The values in this table come from MACE-MPA-0+D3(BJ) calculations in MACE and cover the lattice parameter a and lattice parameter b of 7 crystals of space group P2/m that contain sulfur. We take the mean atomic mass from the formula, not from the calculations.

| crystal | mean atomic mass (u) | a (Å) | b (Å) |
|---|---|---|---|
| HfSeS | 96.5 | 5.9096 | 3.641 |
| Al4Se3S3 | 44.1 | 6.1587 | 3.549 |
| ZrHf3S8 | 73.6 | 6.2473 | 3.606 |
| As4Te4SeS | 92.1 | 6.8174 | 3.934 |
| Sb4Te3S3 | 96.6 | 6.8350 | 4.108 |
| Sb4Te4SeS | 110.8 | 7.2319 | 4.172 |
| Bi4Te4SeS | 145.7 | 7.3656 | 4.254 |

Bi4Te4SeS has the largest lattice parameter a in the table, at 7.3656 Å, and HfSeS the smallest, at 5.9096 Å. The table shows a tendency for the lattice parameter b to increase along with the lattice parameter a. Counter to this tendency, the lattice parameter b of Al4Se3S3 (3.549 Å) is smaller than that of HfSeS (3.641 Å), even though the lattice parameter a of Al4Se3S3 is larger (6.1587 Å vs 5.9096 Å). For the 4 crystals that contain tellurium, the mean lattice parameter a comes to 7.0625 Å. The remaining crystals average 6.1052 Å. In the series As4Te4SeS 6.8174 Å, Sb4Te4SeS 7.2319 Å, Bi4Te4SeS 7.3656 Å, one element moves down its group from entry to entry, and the lattice parameter a increases every time.